# Crystals of three elements: calculated minimum optical phonon frequency and density

The following table gives the minimum optical phonon frequency and density of 12 crystals of three elements, as calculated with r2SCAN+rVV10 in VASP 6.6.1.

```
crystal,structure,min. optical phonon at Γ (cm⁻¹),density (g/cm³)
ScPdSb,half-Heusler,171,7.2
ZrGeO4,I-4m2,165,5.1
ZrSnO4,Cmmm,117,6.1
SrTiO3,cubic perovskite,86,5.1
HfBrN,R-3m,84,8.3
GeBi2Te4,R3m,31,7.3
GaInSb2,P3m1,29,5.6
WMoS4,P-6m2,28,6.2
PtMoTe4,P-6m2,24,8.5
WMoSe4,P-6m2,23,8.0
WMoTe4,P-6m2,22,8.5
W2TeSe3,P3m1,22,9.2
```

In most cases, a higher minimum optical phonon frequency was accompanied by a lower density. This did not hold for ScPdSb and SrTiO3. The minimum optical phonon frequency of ScPdSb, 171 cm⁻¹, exceeded that of SrTiO3, 86 cm⁻¹, but the density of ScPdSb was higher, at 7.2 g/cm³ against 5.1 g/cm³.

The series WMoS4 28 cm⁻¹, WMoSe4 23 cm⁻¹, WMoTe4 22 cm⁻¹ showed a minimum optical phonon frequency that fell with each step down the group. A mean minimum optical phonon frequency of 123 cm⁻¹ was found for the 3 crystals that contain oxygen, and one of 48 cm⁻¹ for the rest.